For 18 crystals of three elements I calculated the volume per atom and density of states near the Fermi level with r2SCAN+rVV10+SOC, using the unnamed code. The results are in the table below. The mean atomic mass is not a calculated result. It follows from the formula.

```
crystal,volume per atom (Å³),mean atomic mass (u),DOS within 0.2 eV of the Fermi level (states/eV per atom)
ReTeS (R3m),21.1,115,0.778
La2GaIn (P4/mmm),28.4,116,0.504
TaMoN (P4/nmm),12.6,97,0.464
ZrTaN (P4/nmm),14.3,95,0.445
TiTaN (P4/nmm),12.6,81,0.416
Cu2AgSn (P-6m2),17.4,88,0.409
AgPd2Sn (P-6m2),19.2,110,0.340
Al3Ni2Ru (P4/mmm),12.3,50,0.334
WSiC2 (P6_3mc),11.6,59,0.321
InAg2Ge (P4/mmm),18.8,101,0.315
GaInAg2 (P4/mmm),18.4,100,0.312
InAg2Sn (P4/mmm),20.6,112,0.303
InAg2Au (P4/mmm),18.0,132,0.270
NiPdSi2 (Pmm2),12.7,55,0.265
Al3Rh2Ru (P4/mmm),13.1,65,0.250
Sc2GeTe4 (R3m),29.6,96,0.198
In2GeTe4 (R3m),30.0,116,0.195
Ta2NbP3 (Amm2),15.7,91,0.151
```

Of all entries, ReTeS has the highest density of states near the Fermi level, at 0.778 states/eV per atom, and Ta2NbP3 has the lowest, at 0.151 states/eV per atom. Knowing the volume per atom of a crystal here tells you little about its density of states near the Fermi level. Of the entries, 3 contain germanium. Their mean density of states near the Fermi level is 0.236 states/eV per atom, while the other crystals come to 0.371 states/eV per atom.